**A look at effective electron mass and minimum direct gap in crystals of space group R3 that contain oxygen**

For 7 crystals of space group R3 that contain oxygen, we calculated the effective electron mass and minimum direct gap with SCAN, using VASP 6.6.1, and gathered the results in the table. The structures themselves were not relaxed in these calculations. That step had been done earlier with PBEsol. Not all of these crystals are necessarily real. Calculations of this kind do not show which ones can be made, and a few exist only on paper.

```
crystal     electron mass (mₑ)  minimum direct gap (eV)
Mg2TiGeO6                  1.5                     3.76
AlFe2BiO6                  1.7                     1.38
LuGa2InO6                  0.3                     3.24
NaTiSnBiO6                 0.7                     2.80
ScAlGaInO6                 0.4                     3.70
LiSn2BiO6                  0.8                     3.21
GaIn3O6                    0.2                     2.07
```

Mg2TiGeO6 has the largest minimum direct gap in the table, at 3.76 eV, and AlFe2BiO6 the smallest, at 1.38 eV. Knowing the effective electron mass of a crystal here tells you little about its minimum direct gap.